**Tabulated band gaps for crystals that contain sulfur**

Here we turn to 12 crystals that contain sulfur. Their band gaps, as listed in the table, come from calculations with LDA performed in Elk. Before these calculations, all structures were relaxed with PBE. The column for mean atomic mass stands apart from the others, being derived from the formula rather than calculated.

```
crystal  structure  band gap (eV)  mean atomic mass (u)
Hf2SN       P4/mmm            0.0                 100.8
ZnPb2S3      P-3m1            0.0                  96.0
CdSnSeS     P4/mmm            0.0                  85.5
Cd2SeS        P3m1            0.4                  84.0
YTaS2         R-3m            0.0                  83.5
InS      rock salt            0.0                  73.4
GeSnS2          Cm            0.3                  63.9
Y4P2S3       P-43m            0.2                  57.1
MgCdS2        P3m1            1.6                  50.2
Sc2CdS4        I-4            2.2                  47.2
CaS       P6_3/mmc            2.6                  36.1
MgS      rock salt            2.5                  28.2
```

Crystals with a higher mean atomic mass tend to have a smaller band gap. The tendency is not without exceptions. Thus Cd2SeS has a higher mean atomic mass than InS (84.0 u against 73.4 u), yet its band gap is larger: 0.4 eV compared with 0.0 eV.